Results for crystals that contain zinc: minimum direct gaps

This table collects calculated minimum direct gaps for 10 crystals that contain zinc. The calculations used PBE0 and were carried out in VASP. All structures had previously been relaxed with PBEsol. Unlike the other columns, the mean atomic mass follows from the formula alone.

```
crystal	structure	mean atomic mass (u)	minimum direct gap (eV)
Cu2ZnSnSe4	I-42m	78.4	1.261
ZnCdHg2S4	Amm2	88.4	2.083
ZnCdSe2	P3m1	83.9	2.445
ZnPbO2	P4/nmm	76.1	2.937
CdZnS2	P3m1	60.5	3.201
Zn6TeS5	P31m	56.7	3.590
MgZnO2	Cm	30.4	4.339
ZnCdW2O8	P2	56.1	5.067
Mg3ZnO4	P4/mmm	25.3	6.043
CaZnF4	Cmmm	30.2	8.175
```

There is an inverse tendency: where the mean atomic mass is higher, the minimum direct gap is usually smaller. Compare ZnCdHg2S4 and Cu2ZnSnSe4: the mean atomic mass is 88.4 u for ZnCdHg2S4 and 78.4 u for Cu2ZnSnSe4, so ZnCdHg2S4 has the higher mean atomic mass. Its minimum direct gap is nevertheless larger, at 2.083 eV against 1.261 eV. The largest and smallest values of minimum direct gap are found for CaZnF4 (8.175 eV) and Cu2ZnSnSe4 (1.261 eV) respectively.

Some of these crystals exist only on paper. Calculations of this kind do not tell whether all of them can be made.